### Computed maximum zone-centre phonon frequency without LO shift, mean nearest-neighbour distance and shear modulus for crystals of four elements

I ran SevenNet-0 calculations in SevenNet 0.13.0 for 11 crystals of four elements, and the table below gives the maximum zone-centre phonon frequency without LO shift, mean nearest-neighbour distance and shear modulus that came out of them.

```
crystal      structure  max. phonon at Γ, no LO shift (cm⁻¹)  mean nearest-neighbour distance (Å)  shear modulus (GPa)
Tl2Ag2AsCl      Pmn2_1                                240.22                                2.677                    5
Ag2HgSiTe4       I-42m                                314.07                                2.667                    8
CaLuAl4Ge4        P2/m                                274.36                                2.627                   11
Ti2PdRuGe4          Pm                                259.92                                2.580                   33
K2TaVS6         P4/mmm                                350.63                                2.561                   30
HfTiNb2Si8          Cm                                373.06                                2.530                   45
Zr6Al2CO          C2/m                                551.70                                2.404                   45
CoNi3Si2Ge2         Pm                                350.66                                2.320                   35
YSc2In2N5         Immm                                551.21                                2.297                   86
Fe2CoPdB2           Cm                                655.54                                2.087                   66
Li4TaAlO6         Amm2                                824.23                                1.887                   44
```

The maximum zone-centre phonon frequency without LO shift ranges from 240.22 cm⁻¹ for Tl2Ag2AsCl up to 824.23 cm⁻¹ for Li4TaAlO6. The mean nearest-neighbour distance tends to move opposite to the maximum zone-centre phonon frequency without LO shift, in the sense that crystals whose maximum zone-centre phonon frequency without LO shift is higher mostly have a smaller mean nearest-neighbour distance. Not every pair fits, though. Ag2HgSiTe4 has a maximum zone-centre phonon frequency without LO shift of 314.07 cm⁻¹ and Ti2PdRuGe4 one of 259.92 cm⁻¹, so Ag2HgSiTe4 is the one with the higher maximum zone-centre phonon frequency without LO shift, and still its mean nearest-neighbour distance of 2.667 Å is larger than the 2.580 Å of Ti2PdRuGe4. Among the crystals that contain germanium, of which there are 3, the mean maximum zone-centre phonon frequency without LO shift comes to 294.98 cm⁻¹. The other crystals have a mean of 482.58 cm⁻¹.